# Table of band gaps for crystals that contain sulfur

This table covers 10 crystals that contain sulfur. Its columns give the band gaps. The numbers come from LDA calculations run in Quantum ESPRESSO 7.5. The structures used here were not relaxed with the same method. They were relaxed beforehand with PBE. The mean atomic mass was not computed by the program. It is simply worked out from the formula.

| crystal | mean atomic mass (u) | band gap (eV) |
|---|---|---|
| Pb5Te3SeS (I4mm) | 152.98 | 0.44 |
| Sr2SBr2 (Ibam) | 73.42 | 2.72 |
| VWS4 (Cmmm) | 60.50 | 0.00 |
| GaS (NiAs type) | 50.89 | 0.00 |
| ZnPb2S3 (P3m1) | 95.99 | 0.82 |
| Hg5TeSe2S2 (I-4m2) | 135.26 | 0.00 |
| ZnS (R3m) | 48.72 | 1.77 |
| Al2SeS (Pmn2_1) | 41.25 | 1.62 |
| Be3Cd2TeS4 (R3m) | 50.77 | 0.00 |
| Ba2SO (P3m1) | 80.68 | 2.05 |

Sorting the crystals by band gap does not sort them by mean atomic mass. No clear link between the two appears here. The table contains 3 crystals that contain tellurium. For these, the mean band gap comes to 0.15 eV. For all others it comes to 1.28 eV.

Keep in mind that LDA tends to give band gaps that are too small. Measured band gaps are usually larger.